**Calculated formation energy, density and mean nearest-neighbour distance of crystals that contain arsenic**

The table below lists the formation energy, density and mean nearest-neighbour distance of 7 crystals that contain arsenic, as calculated with PBE in VASP. The column of mean atomic mass followed from the formula alone and was not part of the calculated results.

| crystal | mean atomic mass (u) | formation energy (eV/atom) | density (g/cm³) | mean nearest-neighbour distance (Å) |
|---|---|---|---|---|
| EuFe2As2 (I4/mmm) | 82.7 | -0.60 | 8.09 | 2.487 |
| MnCu7As4 (Amm2) | 66.6 | -0.01 | 7.57 | 2.482 |
| Ba2Pd4As3P (P4mm) | 95.6 | -0.76 | 7.09 | 2.710 |
| In6Sb2As2PN (P1) | 93.9 | -0.06 | 5.52 | 2.481 |
| Ga7Sb6As (R3m) | 92.4 | -0.17 | 5.26 | 2.645 |
| Ga5AsP3N (Cm) | 53.0 | -0.30 | 4.57 | 2.238 |
| Al3BSb3As (R3m) | 66.5 | 0.02 | 4.31 | 2.476 |

On the whole, where the mean nearest-neighbour distance was larger, the mean atomic mass was higher too. Compared with In6Sb2As2PN, EuFe2As2 had a larger mean nearest-neighbour distance, 2.487 Å against 2.481 Å, and yet a lower mean atomic mass, 82.7 u against 93.9 u, contrary to the tendency.